Calculations with PET-OMat-S in UPET yielded the Poisson's ratio, bulk modulus and shear modulus of 19 crystals that contain hafnium, which are listed below.

```
crystal,structure,Poisson's ratio,bulk modulus (GPa),shear modulus (GPa)
HfTiC2,C2/m,0.23,233.8,157.4
Zr2HfN3,I4/mmm,0.27,240.2,130.3
HfTaVC2,R3m,0.25,217.4,130.8
HfZn2,cubic Laves,0.25,110.3,65.0
Sc3HfRu8,R3m,0.38,199.5,49.8
HfNiSi2,Pmma,0.29,134.6,66.2
KHf2FeO6,Amm2,0.32,133.0,53.7
Zr2Hf3C5,C2/m,0.21,230.1,162.3
HfSiS,P4/nmm,0.21,131.5,93.4
Hf3TaSi8,C222,0.22,146.1,99.7
HfNbAs4,Cm,0.26,94.6,53.4
HfNbSi,Ima2,0.26,157.5,91.7
Zr3HfC4,Pm-3m,0.21,224.2,158.8
Hf2Pd,I4/mmm,0.35,130.4,43.2
MgHfAg2Se4,P-3m1,0.40,44.8,9.7
ZrHf3Al4N8,P-3m1,0.22,233.7,159.6
Hf2CrN3,I4/mmm,0.27,237.6,130.6
Zr2HfSi3N8,P1,0.29,152.7,74.2
HfNbSiC,R3m,0.38,166.7,45.3
```

Crystals with a higher shear modulus tend to have a lower Poisson's ratio. An exception is HfTiC2: its shear modulus (157.4 GPa) is higher than that of HfSiS (93.4 GPa), yet its Poisson's ratio (0.23) is higher than that of HfSiS (0.21). A further exception is found for Zr2HfN3 and HfZn2. Although Zr2HfN3 has the higher shear modulus (130.3 GPa against 65.0 GPa), its Poisson's ratio is higher than that of HfZn2 (0.27 against 0.25). Among the crystals considered, Zr2Hf3C5 has the highest shear modulus (162.3 GPa) and MgHfAg2Se4 the lowest (9.7 GPa).